Volume per atom and band gap across crystals of space group I-42d

The table below lists volume per atom and band gap for 7 crystals of space group I-42d, all calculated with rSCAN in GPAW.

| crystal | volume per atom (Å³) | band gap (eV) |
|---|---|---|
| LiGaS2 | 20.1 | 3.541 |
| GeSe2 | 27.9 | 1.952 |
| CuBSe2 | 16.9 | 1.721 |
| GaCuS2 | 18.7 | 1.180 |
| GaCuTe2 | 27.2 | 0.734 |
| GaCuSe2 | 21.9 | 0.539 |
| GaAuS2 | 21.4 | 0.345 |

Of all crystals in the table, GeSe2 has the largest volume per atom (27.9 Å³) and CuBSe2 the smallest volume per atom (16.9 Å³). Sorting by band gap leaves the volume per atom column without any clear trend. Swapping one element for the next one down its group raises the volume per atom each time: GaCuS2 18.7 Å³, GaCuSe2 21.9 Å³, GaCuTe2 27.2 Å³.